**Crystals that contain tin: calculated effective hole mass and minimum direct gap**

Using GPAW with local orbitals at the LDA level, we have calculated the effective hole mass and minimum direct gap of 8 crystals that contain tin. The results are collected in the table below. Prior to these calculations, all structures were relaxed using rev-vdW-DF2.

```
crystal    structure  hole mass (mₑ)  minimum direct gap (eV)
SnCl2           Pnma            1.47                      3.2
PtSn2SeS5       P3m1            1.44                      1.2
GeSnS2        P2_1/m            0.47                      1.0
GeSnTeSe      P2_1/m            0.36                      0.4
GeSnS2        Pmn2_1            0.31                      1.1
GeSnSe2       Pmn2_1            0.22                      0.8
Sn4Te2SeS         Pm            0.18                      0.7
Ge3SnSe4      P2_1/m            0.17                      0.6
```

SnCl2 shows the largest effective hole mass of the set (1.47 mₑ). At the other end lies Ge3SnSe4, with 0.17 mₑ. In broad terms, the effective hole mass tends to be larger where the minimum direct gap is larger. One exception is GeSnSe2 relative to GeSnTeSe. The minimum direct gap is 0.8 eV for GeSnSe2 and 0.4 eV for GeSnTeSe, but the effective hole mass of GeSnSe2, 0.22 mₑ, is smaller than the 0.36 mₑ of GeSnTeSe. Among the 5 crystals that contain germanium, the mean effective hole mass is 0.31 mₑ. The remaining crystals have a mean of 1.03 mₑ.

Calculations of this kind do not establish whether all of these crystals can be synthesised, and some exist only on paper.